The table below lists the band gaps of 19 crystals that contain selenium, calculated with PBE0@PBE in GPAW 26.7.0. These values were computed on structures that had already been relaxed with PBEsol. The mean atomic mass is given by the formula alone, so it is not a calculated result.

| crystal | structure | band gap (eV) | mean atomic mass (u) |
|---|---|---|---|
| CdPbSe2O6 | Pm | 4.8 | 57 |
| Mg3Se2S | I-4m2 | 4.4 | 44 |
| SeO2 | P4_12_12 | 4.3 | 37 |
| Na4Mg2SeS3 | Fmm2 | 4.3 | 32 |
| Mg3Zn3Se2S4 | R3 | 4.0 | 46 |
| K4SeS | R-3m | 3.8 | 45 |
| Zn4SeS3 | Cm | 3.7 | 55 |
| Zn3SeS2 | R3 | 3.7 | 57 |
| Mg8TeSeS6 | Cm | 3.4 | 37 |
| MgSe | rock salt | 3.4 | 52 |
| Zn3Se2S | I-4m2 | 3.3 | 64 |
| CsKMgSe2 | P-4m2 | 3.2 | 71 |
| Zn3HgSe2S2 | Amm2 | 2.6 | 77 |
| In2CdSe4 | I-42m | 2.2 | 94 |
| Cd4Se3S | Cm | 2.2 | 90 |
| Ta2Pt3Se8 | Pbam | 1.9 | 121 |
| Sn4Se3S5 | Cm | 1.9 | 73 |
| MgPbSe2 | R-3m | 1.7 | 97 |
| NaTlSb2Se4 | C2/m | 1.1 | 98 |

There is a general tendency for the mean atomic mass to fall as the band gap rises, though not in every case. Compare CdPbSe2O6 and Mg8TeSeS6: the band gap is larger for CdPbSe2O6 (4.8 eV, against 3.4 eV), but the mean atomic mass is higher (57 u, against 37 u).